## Band gaps across a set of crystals that contain gallium

Calculated with PBEsol in SIESTA, the band gaps of 16 crystals that contain gallium are collected in the table below. Structures used here come from an earlier relaxation with r2SCAN. Mean atomic masses in the table follow directly from the formulas and are not results of the calculations.

```
crystal,structure,band gap (eV),mean atomic mass (u)
LaGaO3,R-3c,3.56,51.33
NbGaO4,C2/m,3.54,37.77
Al5GaN6,P3m1,2.76,24.06
Ga3AlN4,Pm,2.49,36.52
GaN,R3m,1.88,41.87
Al2Ga3InN6,Pm,1.54,38.50
Sc3Ga2InN6,Cm,1.22,39.43
ZnGa2In2CdO8,Pm,0.90,48.20
YScGaN3,Imm2,0.81,40.93
Ba2GaOsO6,Fm-3m,0.00,63.06
Al2Ga5Sb3As4,R3m,0.00,76.25
Ga2In3Sb2As3,R3m,0.00,95.22
AlGaW2B2,Amm2,0.00,81.00
GaCdCuO3,P3m1,0.00,48.95
AlGa2Sb2P,P3m1,0.00,73.49
AlGa3SbP5,R3m,0.00,51.28
```

Crystals with a higher mean atomic mass mostly have a smaller band gap. Compare LaGaO3 and Sc3Ga2InN6. Although the mean atomic mass of LaGaO3 is higher (51.33 u against 39.43 u), its band gap (3.56 eV) is larger than the 1.22 eV of Sc3Ga2InN6. Nearly equal in mean atomic mass, at 37.77 u and 38.50 u, NbGaO4 and Al2Ga3InN6 still differ clearly in band gap, at 3.54 eV and 1.54 eV. Of the entries, 4 contain antimony, and their mean band gap is 0.00 eV, compared with 1.56 eV for the remaining crystals.